Calculated minimum direct gaps of crystals that contain oxygen

Listed below are 12 crystals that contain oxygen with their minimum direct gaps, as computed with G0W0@PBE in VASP. The crystal structures were relaxed beforehand with PBE, a different method from the one used for these values. The mean atomic mass is determined by the formula and requires no calculation.

| crystal | minimum direct gap (eV) | mean atomic mass (u) |
|---|---|---|
| Rb2O (R-3m) | 0.8 | 62 |
| MgZn3O4 (Pm) | 2.4 | 36 |
| WO3 (Cmcm) | 2.4 | 58 |
| TiSn3O8 (I-42m) | 2.8 | 44 |
| Ba2TaAlO6 (P4/mmm) | 2.9 | 58 |
| Na2O (antifluorite) | 3.5 | 21 |
| NaZr2BiO6 (P4mm) | 3.8 | 51 |
| NaHf2BiO6 (P4mm) | 3.9 | 68 |
| BaSrO2 (R-3m) | 4.0 | 64 |
| Li2TaSbO6 (R3) | 5.1 | 41 |
| SrHfO3 (cubic perovskite) | 5.8 | 63 |
| GaBO3 (R-3c) | 6.1 | 26 |

GaBO3 has the largest minimum direct gap in the table, 6.1 eV. The smallest value, 0.8 eV, belongs to Rb2O. For these crystals, the mean atomic mass and the minimum direct gap appear unrelated. The mean atomic mass of Rb2O (62 u) is close to that of SrHfO3 (63 u). Their minimum direct gap, however, differs clearly, at 0.8 eV and 5.8 eV.